We calculated the surface energy, mean nearest-neighbour distance and band gap of 17 films with (010) faces that contain phosphorus with PBEsol, running the calculations in the unnamed plane-wave code. The table gathers the results.

| crystal | crystal structure | film | surface energy (J/m²) | mean nearest-neighbour distance (Å) | band gap (eV) |
|---|---|---|---|---|---|
| Ga3InSb2AsP(010) | Cm | 4.2 Å | 0.5 | 2.4364 | 1.3 |
| AlGaIn2P4(010) | Cm | 4.0 Å | 0.6 | 2.3479 | 1.8 |
| TaNbAsP(010) | Imm2 | 5.1 Å | 2.8 | 2.4970 | 0.0 |
| Nb2AsP(010) | Imm2 | 15.3 Å | 2.8 | 2.5195 | 0.0 |
| GaIn3P4(010) | Cm | 6.1 Å | 0.8 | 2.4400 | 0.5 |
| AlIn2P3(010) | Imm2 | 18.2 Å | 0.7 | 2.4230 | 1.2 |
| TaAsP(010) | C2/m | 8.3 Å | 2.0 | 2.4362 | 0.0 |
| AlGaIn2As3P(010) | Cm | 10.3 Å | 0.7 | 2.4446 | 0.8 |
| AlGa2In2P5(010) | Cm | 4.0 Å | 0.6 | 2.3323 | 1.8 |
| Hf3P2(010) | Pnma | 7.1 Å | 2.3 | 2.5748 | 0.0 |
| TaNbP2(010) | Pc | 18.7 Å | 2.5 | 2.4854 | 0.0 |
| WP2(010) | C2/m | 4.7 Å | 2.1 | 2.3823 | 0.0 |
| IrGeP(010) | Pmn2_1 | 10.8 Å | 2.3 | 2.3175 | 0.0 |
| Pd3P(010) | Pnma | 3.7 Å | 1.6 | 2.2866 | 0.0 |
| AlGa3PN3(010) | Cm | 5.0 Å | 1.2 | 1.9299 | 1.3 |
| Nb2As3P(010) | Cm | 8.3 Å | 1.8 | 2.5219 | 0.0 |
| AlGaAsP(010) | Cm | 11.8 Å | 0.8 | 2.3680 | 1.0 |

- There is a tendency here, though not a strict law. A higher surface energy generally goes with a smaller band gap.
- The trend breaks for AlGa3PN3(010) and AlGaIn2As3P(010): AlGa3PN3(010) has a higher surface energy (1.2 J/m², against 0.7 J/m² for AlGaIn2As3P(010)), but the band gap of AlGa3PN3(010) is larger, at 1.3 eV against 0.8 eV.
- Splitting the table helps here. Crystals that contain indium, 6 in all, average 0.7 J/m² in surface energy, and the rest average 2.0 J/m².